## Computed degree of spin polarisation near the Fermi level and Fermi velocity in crystals that contain palladium

Here I collect 10 crystals that contain palladium together with their degree of spin polarisation near the Fermi level and Fermi velocity. All values come from my own SCAN calculations in VASP. I should add that the structures themselves were relaxed earlier with PBE, not with the method used for these values.

```
crystal      structure  degree of spin polarisation (%)  mean Fermi velocity (×10⁵ m/s)
DyPdBi    half-Heusler                            93.04                            0.56
NiPd              R-3m                            79.00                            3.03
CoNi2Pd         I4/mmm                            76.58                            2.89
Ni3Pd            Fm-3m                            73.36                            3.73
CoNiPdPt          P4mm                            70.25                            3.69
FePd              R-3m                            68.42                            4.00
Ni2PdPt         P4/mmm                            66.02                            3.60
Fe2PdPt         P4/mmm                            58.14                            4.92
Fe2CoPd         P4/mmm                            43.06                            4.65
TiPdPt2           P4mm                            11.88                            4.90
```

At one end of the range in degree of spin polarisation near the Fermi level stands DyPdBi with 93.04 %, at the other TiPdPt2 with 11.88 %. Where the Fermi velocity is higher, the degree of spin polarisation near the Fermi level is mostly lower. Compare Ni3Pd and Ni2PdPt. The Fermi velocity is 3.73 ×10⁵ m/s for Ni3Pd and 3.60 ×10⁵ m/s for Ni2PdPt, the degree of spin polarisation near the Fermi level 73.36 % and 66.02 %. Here the crystal with the higher Fermi velocity has the higher degree of spin polarisation near the Fermi level, contrary to the trend. For Fe2PdPt and TiPdPt2 the Fermi velocity is nearly the same, 4.92 ×10⁵ m/s and 4.90 ×10⁵ m/s, whereas the degree of spin polarisation near the Fermi level is clearly different, 58.14 % and 11.88 %.